**The minimum direct gap, mean nearest-neighbour distance and density of crystals that contain strontium**

This table lists the minimum direct gap, mean nearest-neighbour distance and density of 7 crystals that contain strontium. All values were calculated with vdW-DF in SIESTA.

```
crystal,minimum direct gap (eV),mean nearest-neighbour distance (Å),density (g/cm³)
SrTiO3 (I4/mcm),1.836,2.1377,4.846
Ba2SrZrTi2O9 (Cmmm),2.143,2.1857,5.510
Ba2SrHfTi2O9 (Cmmm),2.176,2.1848,6.253
SrTiO3 (cubic perovskite),2.193,2.1530,4.845
Sr2ZrTiO6 (Fm-3m),2.358,2.1804,4.976
SrTiO3 (P4mm),2.419,2.0904,4.805
SrHfO3 (I4/mcm),4.093,2.2177,7.273
```

Which crystal has the largest minimum direct gap? It is SrHfO3, at 4.093 eV. The smallest belongs to SrTiO3 (I4/mcm), at 1.836 eV. In this table, knowing the minimum direct gap of a crystal tells you little about its mean nearest-neighbour distance. The two are not clearly linked.